## Computed band gaps for crystals of space group P-3m1

For 10 crystals of space group P-3m1, band gaps were calculated with HSE06, using the unnamed code. The results are tabulated below. The crystal structures used here had been relaxed with PBE. Mean atomic mass follows directly from composition and needs no calculation.

| crystal | band gap (eV) | mean atomic mass (u) |
|---|---|---|
| Pb3Te2S | 1.1 | 151 |
| ScInCu2O4 | 1.9 | 44 |
| Cs2RbPb3I9 | 2.0 | 141 |
| Cs2NaPb3I9 | 2.0 | 137 |
| Cs2LiPb3I9 | 2.0 | 136 |
| ScGaCu2O4 | 2.3 | 38 |
| Cs3Sb2Br9 | 2.6 | 97 |
| ScAlCu2O4 | 3.3 | 33 |
| V2Tl4O7 | 3.4 | 79 |
| LaScAl2O6 | 5.1 | 33 |

Of all entries, LaScAl2O6 shows the largest band gap (5.1 eV) and Pb3Te2S the smallest (1.1 eV). Crystals with a larger band gap mostly have a lower mean atomic mass. Compare Cs2RbPb3I9 and ScInCu2O4: band gap is 2.0 eV and 1.9 eV, mean atomic mass is 141 u and 44 u. So Cs2RbPb3I9 has the larger band gap but the higher mean atomic mass. The same break in the trend shows for V2Tl4O7 and ScGaCu2O4. The band gap of V2Tl4O7 is larger, 3.4 eV against 2.3 eV, while its mean atomic mass (79 u) is higher than that of ScGaCu2O4 (38 u). Band gap drops steadily along the series ScAlCu2O4 3.3 eV, ScGaCu2O4 2.3 eV, ScInCu2O4 1.9 eV. For the 4 crystals that contain lead, the mean band gap comes to 1.8 eV. The other crystals give 3.1 eV.

Calculations like these say nothing about synthesis. Some of the crystals listed exist only on paper.